**Overview of volume per atom and density in crystals of space group Ama2**

The table lists the volume per atom and density of 14 crystals of space group Ama2, calculated with PBEsol in VASP. The mean atomic mass requires no calculation beyond the formula itself.

```
crystal      volume per atom (Å³)  density (g/cm³)  mean atomic mass (u)
Fe3RuW2                     12.49             14.1                106.05
MnCu2Sn                     13.96              8.9                 75.19
Cu2HgSnTe4                  29.48              6.7                119.60
CdCu2GeTe4                  28.05              6.1                102.82
GaAgSe2                     24.61              5.7                 83.88
Al2CuAgTe4                  28.63              5.3                 91.97
Ga4As2PN                    18.59              5.3                 59.21
CdAg2SnS4                   23.81              5.0                 71.89
Ga2HgS4                     22.35              5.0                 66.90
Al2CdTe2Se2                 28.70              4.8                 82.79
ZnCu2GeS4                   18.49              4.4                 49.17
LiGa2CuS4                   18.78              3.7                 42.27
Mg2AlAgS4                   21.67              3.0                 38.96
CaCO3                       12.23              2.7                 20.02
```

The density generally follows the mean atomic mass: a higher mean atomic mass mostly comes with a higher density. Compare Al2CdTe2Se2 and Ga4As2PN: the mean atomic mass is 82.79 u for Al2CdTe2Se2 and 59.21 u for Ga4As2PN, yet the density of Al2CdTe2Se2, 4.8 g/cm³, is lower than that of Ga4As2PN, 5.3 g/cm³. Density is mean atomic mass divided by volume per atom. For Al2CdTe2Se2 the volume per atom is 28.70 Å³, for Ga4As2PN it is 18.59 Å³. This larger volume more than offsets the heavier atoms of Al2CdTe2Se2, which makes Al2CdTe2Se2 the less dense crystal. Al2CuAgTe4 and MnCu2Sn also break the tendency: Al2CuAgTe4 has the higher mean atomic mass, 91.97 u compared with 75.19 u, while its density of 5.3 g/cm³ is lower than the 8.9 g/cm³ of MnCu2Sn. Al2CuAgTe4 is less dense than MnCu2Sn even though its atoms are heavier. The reason is the volume per atom: 28.63 Å³ for Al2CuAgTe4 against 13.96 Å³ for MnCu2Sn. Density is mean atomic mass divided by volume per atom, so the extra volume outweighs the extra mass. The density ranges from 2.7 g/cm³ for CaCO3 to 14.1 g/cm³ for Fe3RuW2. Some of these crystals exist only on paper, and calculations of this kind do not establish whether all of them can be made.